The calculations used PBEsol in VASP 6.6.1 and cover 18 crystals of space group Cm. For each, the table gives the mean nearest-neighbour distance, minimum direct gap and density.

```
crystal       mean nearest-neighbour distance (Å)  minimum direct gap (eV)  density (g/cm³)
Cs4LiV2AgO8                                  2.09                     3.12            4.708
Zr3Hf3N4O6                                   2.07                     2.94            7.188
ScGa2B3N6                                    1.67                     2.72            4.690
YScAl4N6                                     1.94                     2.69            3.773
ZrTi3O8                                      1.93                     2.59            4.158
Zn2MoSiO7                                    1.75                     2.31            4.595
AlInBN3                                      1.73                     1.74            5.350
Al2InP3                                      2.39                     1.72            3.299
AlGa3InN5                                    2.05                     1.42            7.069
CdPbS2                                       2.76                     1.37            7.058
YInN2                                        2.34                     1.33            7.164
GaInBN3                                      1.74                     1.25            6.338
Y3Sc2In3N8                                   2.31                     1.14            6.548
Al4Ga2As5P                                   2.42                     1.04            4.031
Al2In2As3P                                   2.47                     0.82            4.536
Y2AlGaAs4                                    2.54                     0.60            4.281
Al3In2Sb3As2                                 2.59                     0.41            4.822
Sb6C5O5                                      2.00                     0.41            6.369
```

Across the table, the density spans from 3.299 g/cm³ for Al2InP3 up to 7.188 g/cm³ for Zr3Hf3N4O6. The minimum direct gap does not follow the density in any clear way here. A similar density does not guarantee a similar minimum direct gap. Zr3Hf3N4O6 and YInN2 have a density of 7.188 g/cm³ and 7.164 g/cm³ but a minimum direct gap of 2.94 eV and 1.33 eV. The mean density is 3.955 g/cm³ among the 3 crystals that contain phosphorus and 5.607 g/cm³ among the others.